Below are density and mean nearest-neighbour distance of 17 crystals that contain germanium. They come from PET-OMAD-S calculations run in UPET. The formula of each crystal fixes its mean atomic mass. The calculations play no part in it.

```
crystal       structure  density (g/cm³)  mean nearest-neighbour distance (Å)  mean atomic mass (u)
Si3GeO8             P-4             2.58                                1.636                    24
WGeO4              Pnna             6.81                                1.871                    53
Li8GeO6          P6_3cm             2.68                                1.881                    15
PbGeO3               Cm             7.16                                1.928                    66
Si5Ge3C4             Pm             4.19                                1.928                    34
Si3Ge2Sn3C4          Cm             5.46                                2.049                    53
TiSiGeC            P3m1             4.22                                2.060                    40
SiGe               Pmna             3.93                                2.377                    50
GeSnP2            I-42d             4.77                                2.441                    63
SiGe15             P3m1             5.14                                2.443                    70
ZrPd12Si3Ge2        P-6            10.14                                2.503                    89
ScSiGe            I-4m2             4.48                                2.533                    49
TiSiGe             Fdd2             5.63                                2.568                    50
HfTiSi3Ge            C2             6.95                                2.602                    64
W3Si4Ge2             Cm            10.75                                2.606                    90
LaPd2Ge2         I4/mmm             8.74                                2.662                    99
SrCaGe             Pnma             3.76                                3.089                    67
```

The mean nearest-neighbour distance ranges from 1.636 Å for Si3GeO8 to 3.089 Å for SrCaGe. Crystals with a higher mean atomic mass mostly have a larger mean nearest-neighbour distance as well. PbGeO3 and ScSiGe go against the tendency. The mean atomic mass is higher for PbGeO3, at 66 u against 49 u. Its mean nearest-neighbour distance is still smaller, at 1.928 Å against 2.533 Å.